# Minimum optical phonon frequency and band gap of crystals of three elements

For 13 crystals of three elements, minimum optical phonon frequency and band gap were computed. The method was PBEsol, and the program was Quantum ESPRESSO 7.5. The table shows the results.

| crystal | min. optical phonon at Γ (cm⁻¹) | band gap (eV) |
|---|---|---|
| B2AsN (P-4m2) | 307 | 0.000 |
| Si3GeO8 (Pmmm) | 192 | 3.914 |
| InB3P4 (I-42m) | 144 | 0.528 |
| TaAgRu2 (Heusler) | 131 | 0.000 |
| ScSbO4 (Cmmm) | 114 | 1.552 |
| LiAlS2 (P3m1) | 80 | 1.493 |
| Sr3SbN (Pm-3m) | 77 | 0.187 |
| Y2TeO2 (I4/mmm) | 72 | 1.015 |
| BaHfN2 (R3m) | 68 | 1.669 |
| LaIO (P4/nmm) | 59 | 3.258 |
| HgCdSe2 (R3m) | 26 | 0.000 |
| WMoO6 (Cmm2) | −39 | 1.069 |
| ZnCuN (half-Heusler) | −237 | 0.000 |

Sorting by minimum optical phonon frequency gives no clear order in the band gap.

Note on the table: a negative phonon frequency denotes an imaginary frequency. Such a mode indicates that this form of the structure is not stable.